Comparing volume per atom and density in crystals of space group C2/c

We calculated the volume per atom and density of 6 crystals of space group C2/c with PBE+D3(BJ), using VASP 6.6.1. The results are shown in the table below. The mean atomic mass is not a result of the calculations. It follows directly from the chemical formula.

```
crystal	mean atomic mass (u)	volume per atom (Å³)	density (g/cm³)
Rb	85.47	90.3	1.572
F	19.00	15.7	2.004
Cs2Ga2Se5	88.90	32.9	4.481
SnSe2	92.22	25.6	5.972
CuO	39.77	10.9	6.037
Ga	69.72	18.2	6.351
```

There is a tendency in the table: where the mean atomic mass is higher, the volume per atom is usually larger as well. It is a tendency, not a strict law, so some crystals may not follow it. One exception is given by SnSe2 and Rb, with values of mean atomic mass of 92.22 u and 85.47 u and values of volume per atom of 25.6 Å³ and 90.3 Å³. Here the crystal with the higher mean atomic mass, SnSe2, has the smaller volume per atom. The volume per atom spans a range from 10.9 Å³ for CuO up to 90.3 Å³ for Rb. These are the smallest and largest values in the table.